## Computed transverse speed of sound and bulk modulus for crystals that contain cadmium

We calculated the transverse speed of sound and bulk modulus of 11 crystals that contain cadmium using PET-OMat-S as implemented in UPET 0.3.1, and the results are collected in the following table. The column of mean atomic masses is derived from the formulas and is not a result of the calculations.

```
crystal          structure  transverse speed of sound (km/s)  bulk modulus (GPa)  mean atomic mass (u)
V2Cd2O7               C2/m                              2.35               80.70                    40
CdSnAsP                R3m                              1.67               45.82                    84
CdPbTeSe              P3m1                              0.76               31.76                   132
MnCdO2                  Cm                              2.06               97.34                    50
MgZnCd4Te6              Cm                              1.64               35.76                   109
ZnCd3Te3Se             R3m                              1.66               38.16                   108
CrCd2O4             I4/mmm                              2.65              149.98                    49
Mg2Zn2Cd4Te5Se3         Pm                              1.76               39.04                    94
In2CdSiAs4           I-42m                              2.33               53.47                    84
Zn2Cd6Se5S3             Cm                              1.89               49.96                    81
Cd3WN4              Pmn2_1                              2.21              110.21                    72
```

In general, a higher bulk modulus goes along with a higher transverse speed of sound in this set. This trend does not hold for every pair, however. Of MnCdO2 and In2CdSiAs4, MnCdO2 has the higher bulk modulus (97.34 GPa against 53.47 GPa), yet its transverse speed of sound (2.06 km/s) is lower than that of In2CdSiAs4 (2.33 km/s).

A mean transverse speed of sound of 1.46 km/s is found for the 4 crystals that contain tellurium, against 2.17 km/s for the remaining crystals. The highest transverse speed of sound in the table is found for CrCd2O4, at 2.65 km/s, and the lowest for CdPbTeSe, at 0.76 km/s.